## Results for crystals of space group C2/m: band gaps

For 12 crystals of space group C2/m, the table lists band gaps. These are calculated values, obtained with LAK in VASP. For the geometries, I used structures that had been relaxed with r2SCAN+D3(BJ) beforehand. The mean atomic masses come straight from the chemical formulae rather than from the calculations.

| crystal | band gap (eV) | mean atomic mass (u) |
|---|---|---|
| W2TeSe3 | 1.05 | 122 |
| Sb4Te5Se | 0.18 | 120 |
| ZrHf4Se10 | 0.89 | 106 |
| InBr3 | 3.38 | 89 |
| AlB3Sb4 | 0.00 | 68 |
| ZrSeS | 0.89 | 67 |
| Hf2TiS6 | 0.90 | 66 |
| Zr3HfS8 | 1.37 | 59 |
| YCl3 | 5.20 | 49 |
| AlB3As4 | 0.27 | 45 |
| AlB3P4 | 0.00 | 23 |
| AlB3N4 | 3.36 | 14 |

There is no obvious link between the band gap and the mean atomic mass here. With a band gap of 3.38 eV, InBr3 is very close to AlB3N4 at 3.36 eV. Their mean atomic mass is another matter, at 89 u and 14 u respectively.